### Density and volume per atom for a set of crystals that contain nickel

This table gives the density and volume per atom for 7 crystals that contain nickel. The values come from calculations with PET-MAD-S 1.6, done in UPET. Unlike the other columns, the mean atomic mass comes from the formula alone.

| crystal | structure | density (g/cm³) | volume per atom (Å³) | mean atomic mass (u) |
|---|---|---|---|---|
| Ni2Cu3Pd4Sn3 | P3m1 | 10.2 | 14.73 | 90.8 |
| Ni3Sn | Fm-3m | 9.7 | 12.63 | 73.7 |
| Ni4SiGe | P-6m2 | 8.4 | 11.07 | 55.9 |
| Co2Ni2As3P | Pmm2 | 7.7 | 13.30 | 61.4 |
| NiPdSi2 | Pmn2_1 | 6.8 | 13.43 | 55.3 |
| BaNiSnTe4 | I-4 | 6.2 | 31.43 | 117.9 |
| Al3CoNi2 | P-3m1 | 6.1 | 11.64 | 42.9 |

The table shows a link between the two properties. A higher mean atomic mass mostly comes with a larger volume per atom. The tendency fails for Ni3Sn and NiPdSi2. Of the two, Ni3Sn has the higher mean atomic mass, with 73.7 u against 55.3 u. But the volume per atom of Ni3Sn is smaller: 12.63 Å³ against 13.43 Å³. The volume per atom ranges from 11.07 Å³ for Ni4SiGe to 31.43 Å³ for BaNiSnTe4. The volume per atom averages 19.60 Å³ over the 3 crystals that contain tin. Over the rest it averages 12.36 Å³.